The maximum zone-centre phonon frequency without LO shift and shear modulus given here for 8 crystals that contain lanthanum were calculated, with PET-OMat-S+D3(BJ) as the method and UPET as the code.

\begin{tabular}{lrrr}
\hline
crystal & structure & max. phonon at Γ, no LO shift (cm⁻¹) & shear modulus (GPa) \\
\hline
LaFe2BiO6 & R3 & 671.7 & 67.91 \\
NaLaMg4P4 & P2/m & 349.7 & 38.39 \\
LaScO3 & P-6m2 & 655.1 & 35.54 \\
NaLaMg4As4 & P2/m & 306.5 & 34.17 \\
NaLaMg4Sb4 & P2/m & 264.3 & 24.61 \\
LaInSe3 & Pnma & 201.1 & 19.66 \\
LaAgSe2 & P2\_12\_12\_1 & 213.1 & 19.29 \\
Cs3La3Si2Cl4 & Cc & 303.6 & 7.31 \\
\hline
\end{tabular}

The maximum zone-centre phonon frequency without LO shift and the shear modulus broadly follow each other in this table: where one is higher, the other is mostly higher. Against the tendency, the shear modulus of Cs3La3Si2Cl4 is lower than that of LaInSe3 (7.31 GPa against 19.66 GPa), even though Cs3La3Si2Cl4 has the higher maximum zone-centre phonon frequency without LO shift (303.6 cm⁻¹ against 201.1 cm⁻¹). The shear modulus ranges from 7.31 GPa for Cs3La3Si2Cl4 to 67.91 GPa for LaFe2BiO6. The series NaLaMg4P4 38.39 GPa, NaLaMg4As4 34.17 GPa, NaLaMg4Sb4 24.61 GPa replaces one element by the next heavier member of its group, and the shear modulus drops each time.